A table of density and volume per atom for crystals that contain oxygen

For 12 crystals that contain oxygen, the density and volume per atom were calculated with rigid-ion Morse in LAMMPS 22 Jul 2025, and the results are collected below.

<table>
<tr><th>crystal</th><th>density (g/cm³)</th><th>volume per atom (Å³)</th></tr>
<tr><td>SiGeO4 (P321)</td><td>2.51</td><td>18.2</td></tr>
<tr><td>MgZnO2 (Ama2)</td><td>4.08</td><td>12.4</td></tr>
<tr><td>Li2TiCoO4 (P1)</td><td>4.17</td><td>9.2</td></tr>
<tr><td>MgZn2O3 (Imm2)</td><td>4.76</td><td>11.8</td></tr>
<tr><td>ZrSiO4 (P4/nbm)</td><td>5.14</td><td>9.9</td></tr>
<tr><td>Ba3Sc2O6 (I4/mmm)</td><td>5.33</td><td>16.9</td></tr>
<tr><td>MgZnO2 (I4_1/amd)</td><td>5.44</td><td>9.3</td></tr>
<tr><td>BaSr3Zr2Sn2O12 (I4mm)</td><td>5.97</td><td>14.1</td></tr>
<tr><td>Ba7CaZr8O24 (Pm-3m)</td><td>5.98</td><td>14.7</td></tr>
<tr><td>MnNiO2 (P4/mmm)</td><td>6.02</td><td>10.0</td></tr>
<tr><td>Ba2ZrTiO6 (Cmcm)</td><td>6.16</td><td>13.7</td></tr>
<tr><td>SiGeSn2O8 (P2_1)</td><td>6.23</td><td>10.4</td></tr>
</table>

In this table, the volume per atom and the density show no clear relation to each other. We use the relation that density equals the mean atomic mass divided by the volume per atom. If the mass is given in u and the volume in Å³, a factor of 1.6605 converts the quotient to g/cm³.